What this table holds is the shear modulus and elastic constant C11 of 14 crystals that contain sulfur. None of it is measured: every value comes from PET-OMAD-S calculations run in UPET.

| crystal | structure | shear modulus (GPa) | C11 (GPa) |
|---|---|---|---|
| KLaS2 | R-3m | 19.4 | 64 |
| Cd8Te3SeS4 | P3m1 | 12.7 | 68 |
| MgS | zinc blende | 17.7 | 69 |
| CdHg3Se2S2 | P3m1 | 13.7 | 72 |
| Mg2Hg2SeS3 | P3m1 | 14.3 | 76 |
| Mg3Cd3Se2S4 | P3m1 | 15.8 | 77 |
| Ag3PS4 | I-42m | 15.1 | 79 |
| Sn2PbSe2S | P3m1 | 23.3 | 85 |
| TlNi2S2 | I4/mmm | 12.6 | 89 |
| Zn3CdS4 | P3m1 | 27.4 | 105 |
| ZnAl4As4S | R3m | 35.3 | 122 |
| La2ZnNiS6 | R-3 | 21.1 | 127 |
| AlInS3 | R32 | 35.9 | 147 |
| NiAsS | P2_13 | 64.8 | 224 |

- Looking across the table, a higher elastic constant C11 tends to come with a higher shear modulus.
- An exception is TlNi2S2: its elastic constant C11 is higher than that of KLaS2 (89 GPa against 64 GPa), yet its shear modulus is lower (12.6 GPa against 19.4 GPa).
- Of all the crystals here, the shear modulus is highest for NiAsS (64.8 GPa) and lowest for TlNi2S2 (12.6 GPa).